Density of states near the Fermi level, band gap, formation energy and volume per atom calculated for crystals of space group Pmm2

Calculations with LAK in VASP 6.6.1 provided the density of states near the Fermi level, band gap, formation energy and volume per atom of the 10 crystals of space group Pmm2 listed here.

| crystal | DOS within 0.2 eV of the Fermi level (states/eV per atom) | band gap (eV) | formation energy (eV/atom) | volume per atom (Å³) |
|---|---|---|---|---|
| PtRu3 | 1.10 | 0.00 | 0.04 | 14.51 |
| CoNiSiGe | 0.51 | 0.00 | -0.02 | 12.19 |
| IrRu3 | 0.85 | 0.00 | -0.06 | 14.18 |
| TiWC2 | 0.66 | 0.00 | -0.07 | 10.87 |
| VWC2 | 0.75 | 0.00 | -0.08 | 10.08 |
| NbWC2 | 0.62 | 0.00 | -0.12 | 11.23 |
| TaWC2 | 0.62 | 0.00 | -0.14 | 11.19 |
| VWN2 | 0.49 | 0.00 | -0.75 | 9.59 |
| NbVN2 | 0.09 | 0.00 | -1.13 | 10.14 |
| TaVN2 | 0.06 | 0.00 | -1.21 | 10.00 |

Crystals with a higher formation energy mostly have a larger volume per atom as well. TiWC2 and NbWC2 run against this tendency. The formation energy is -0.07 eV/atom for TiWC2 and -0.12 eV/atom for NbWC2, but the volume per atom of TiWC2, 10.87 Å³, is smaller than that of NbWC2, 11.23 Å³. The comparison of VWC2 with TaWC2 likewise departs from the trend: with a higher formation energy of -0.08 eV/atom against -0.14 eV/atom, VWC2 still has a smaller volume per atom, 10.08 Å³ compared with 11.19 Å³.